The volume per atom and density of crystals of space group C2/m

For 20 crystals of space group C2/m, the volume per atom and density were calculated with PET-MAD-S 1.6 using UPET 0.3.1, and the results are collected in the table below. The mean atomic mass listed in the table is not a result of the calculations but follows directly from the chemical formula.

```json
[
  {"crystal": "TaVSe5", "mean atomic mass (u)": 89.5, "volume per atom (Å³)": 31.66, "density (g/cm³)": 4.7},
  {"crystal": "Pb6Te2SeS3", "mean atomic mass (u)": 139.5, "volume per atom (Å³)": 29.90, "density (g/cm³)": 7.7},
  {"crystal": "SnPb3Se4", "mean atomic mass (u)": 132.0, "volume per atom (Å³)": 29.09, "density (g/cm³)": 7.5},
  {"crystal": "Sn2Pb3Se5", "mean atomic mass (u)": 125.4, "volume per atom (Å³)": 28.77, "density (g/cm³)": 7.2},
  {"crystal": "Ge5Pb", "mean atomic mass (u)": 95.1, "volume per atom (Å³)": 25.90, "density (g/cm³)": 6.1},
  {"crystal": "Zn3Sb2S2Cl8", "mean atomic mass (u)": 52.5, "volume per atom (Å³)": 24.24, "density (g/cm³)": 3.6},
  {"crystal": "Li2Au5", "mean atomic mass (u)": 142.7, "volume per atom (Å³)": 16.49, "density (g/cm³)": 14.4},
  {"crystal": "TiWSi4", "mean atomic mass (u)": 57.3, "volume per atom (Å³)": 13.58, "density (g/cm³)": 7.0},
  {"crystal": "YScN2", "mean atomic mass (u)": 40.5, "volume per atom (Å³)": 13.07, "density (g/cm³)": 5.1},
  {"crystal": "Hf3N4", "mean atomic mass (u)": 84.5, "volume per atom (Å³)": 13.03, "density (g/cm³)": 10.8},
  {"crystal": "AlIn2Cu3O6", "mean atomic mass (u)": 45.3, "volume per atom (Å³)": 12.32, "density (g/cm³)": 6.1},
  {"crystal": "Hf5CN4", "mean atomic mass (u)": 96.0, "volume per atom (Å³)": 11.82, "density (g/cm³)": 13.5},
  {"crystal": "TaNb3C4", "mean atomic mass (u)": 63.5, "volume per atom (Å³)": 11.30, "density (g/cm³)": 9.3},
  {"crystal": "Sc4AlInN6", "mean atomic mass (u)": 33.8, "volume per atom (Å³)": 11.06, "density (g/cm³)": 5.1},
  {"crystal": "ZrTa2Nb3N6", "mean atomic mass (u)": 68.0, "volume per atom (Å³)": 11.02, "density (g/cm³)": 10.2},
  {"crystal": "ZnH8Br2N4", "mean atomic mass (u)": 19.3, "volume per atom (Å³)": 10.47, "density (g/cm³)": 3.1},
  {"crystal": "TiTa2VC4", "mean atomic mass (u)": 63.6, "volume per atom (Å³)": 10.32, "density (g/cm³)": 10.2},
  {"crystal": "TiTaNbN3", "mean atomic mass (u)": 60.6, "volume per atom (Å³)": 10.30, "density (g/cm³)": 9.8},
  {"crystal": "V2H", "mean atomic mass (u)": 34.3, "volume per atom (Å³)": 9.54, "density (g/cm³)": 6.0},
  {"crystal": "Mg5ZnO6", "mean atomic mass (u)": 23.6, "volume per atom (Å³)": 9.34, "density (g/cm³)": 4.2}
]
```

- The density and the mean atomic mass tend to increase together: crystals with a higher density mostly show a higher mean atomic mass.
- TiWSi4 departs from this tendency: its density is higher than that of TaVSe5 (7.0 g/cm³ against 4.7 g/cm³), yet its mean atomic mass is lower (57.3 u against 89.5 u).
- Since density is the mean atomic mass divided by the volume per atom, heavier atoms can be offset by a larger volume. This is the case for TaVSe5, whose volume per atom of 31.66 Å³ exceeds the 13.58 Å³ of TiWSi4, so that TaVSe5 is the less dense crystal.
- A similar density, 6.1 g/cm³ for Ge5Pb and 6.0 g/cm³ for V2H, does not imply a similar mean atomic mass: the values are 95.1 u and 34.3 u.

These results do not indicate whether all of the crystals can be made. Some of them remain purely theoretical.